The values in the table were not taken from experiment but calculated with SevenNet-l3i5 in SevenNet 0.13.0: they gave the formation energy, maximum zone-centre phonon frequency without LO shift and lattice parameter c of 8 crystals of space group F222 that contain silicon.

| crystal | formation energy (eV/atom) | max. phonon at Γ, no LO shift (cm⁻¹) | c (Å) |
|---|---|---|---|
| TiPdSi | -0.562 | 325 | 8.98 |
| TiPtSi | -0.741 | 311 | 8.96 |
| HfTiSi4 | -0.543 | 390 | 8.82 |
| TiWSi2Ge2 | -0.326 | 370 | 8.80 |
| TiTaSi2Ge2 | -0.419 | 390 | 8.79 |
| MoSiGe | -0.267 | 324 | 8.78 |
| TiNbSi4 | -0.570 | 433 | 8.69 |
| TiVSi4 | -0.530 | 447 | 8.50 |

Crystals with a larger lattice parameter c mostly had a lower maximum zone-centre phonon frequency without LO shift, though the tendency was not strict. This did not hold for HfTiSi4 and MoSiGe. Although the lattice parameter c was larger for HfTiSi4 (8.82 Å) than for MoSiGe (8.78 Å), the maximum zone-centre phonon frequency without LO shift of HfTiSi4 (390 cm⁻¹) was higher than that of MoSiGe (324 cm⁻¹).